## Computed density of states near the Fermi level and work function in films that contain zirconium

Here we consider 13 films that contain zirconium and report their density of states near the Fermi level and work function, which were calculated at the PBE level with VASP 6.6.1.

```
crystal,crystal structure,film,DOS within 0.2 eV of the Fermi level (states/eV per atom),work function (eV)
ZrHf2TaSi4(010),–,"11 Å, Ta at the surface",0.7,4.409
Zr3Hf2Si10(001),–,"9 Å, Hf at the surface",0.4,4.370
Zr2Hf3N5(100),C2/m,14.0 Å,0.3,3.914
ZrC(001),–,"9 Å, Zr at the surface",0.2,3.880
ZrTe(001),Pnma,7.0 Å,0.9,3.851
ZrNb3C4(11-20),R-3m,6.4 Å,0.4,3.782
ZrHfTi2Si4(010),–,"10 Å, Zr at the surface",0.6,3.729
ZrTiN2(10-10),R-3m,3.6 Å,0.7,3.697
ZrTiN(010),Cmmm,3.8 Å,1.0,3.479
Zr2Hf2N3(11-20),R3m,8.0 Å,0.5,3.361
Zr2CN(10-10),P-3m1,5.6 Å,0.8,3.078
ZrTi3N4(010),C2/m,7.7 Å,0.5,2.923
Zr2HfN3(100),C2/m,6.9 Å,0.3,2.264
```

Within this table, the work function and the density of states near the Fermi level show no clear relation to each other. The density of states near the Fermi level ranges from 0.2 states/eV per atom for ZrC(001) to 1.0 states/eV per atom for ZrTiN(010).